Table of minimum direct gap, mean nearest-neighbour distance and density for a set of crystals of space group P2_13

Calculations with LDA in GPAW have now been completed for 11 crystals of space group P2_13, and the table presents the resulting minimum direct gap, mean nearest-neighbour distance and density.

```json
[
  {"crystal": "TiSO", "minimum direct gap (eV)": 1.6, "mean nearest-neighbour distance (Å)": 2.096, "density (g/cm³)": 4.2},
  {"crystal": "ZrSO", "minimum direct gap (eV)": 3.0, "mean nearest-neighbour distance (Å)": 2.218, "density (g/cm³)": 5.2},
  {"crystal": "SnSO", "minimum direct gap (eV)": 0.4, "mean nearest-neighbour distance (Å)": 2.272, "density (g/cm³)": 6.1},
  {"crystal": "CoAsS", "minimum direct gap (eV)": 1.1, "mean nearest-neighbour distance (Å)": 2.251, "density (g/cm³)": 6.8},
  {"crystal": "CoSbS", "minimum direct gap (eV)": 0.7, "mean nearest-neighbour distance (Å)": 2.336, "density (g/cm³)": 7.6},
  {"crystal": "RuSi", "minimum direct gap (eV)": 0.3, "mean nearest-neighbour distance (Å)": 2.369, "density (g/cm³)": 8.4},
  {"crystal": "HfSO", "minimum direct gap (eV)": 3.4, "mean nearest-neighbour distance (Å)": 2.214, "density (g/cm³)": 8.6},
  {"crystal": "IrSbS", "minimum direct gap (eV)": 1.5, "mean nearest-neighbour distance (Å)": 2.441, "density (g/cm³)": 10.8},
  {"crystal": "IrSbSe", "minimum direct gap (eV)": 1.4, "mean nearest-neighbour distance (Å)": 2.538, "density (g/cm³)": 11.3},
  {"crystal": "IrSbTe", "minimum direct gap (eV)": 1.1, "mean nearest-neighbour distance (Å)": 2.625, "density (g/cm³)": 11.5},
  {"crystal": "OsSi", "minimum direct gap (eV)": 0.6, "mean nearest-neighbour distance (Å)": 2.363, "density (g/cm³)": 13.8}
]
```

The values of mean nearest-neighbour distance are bounded by those of IrSbTe and TiSO, at 2.625 Å and 2.096 Å respectively. The table shows a tendency for mean nearest-neighbour distance and density to increase together, though not without exceptions.

One departure from the trend concerns SnSO and HfSO. With a mean nearest-neighbour distance of 2.272 Å, SnSO lies above HfSO at 2.214 Å, but its density, 6.1 g/cm³, is lower than that of HfSO, 8.6 g/cm³. For the series TiSO 2.096 Å, ZrSO 2.218 Å, HfSO 2.214 Å, which changes one element down a group, the mean nearest-neighbour distance shows no steady trend.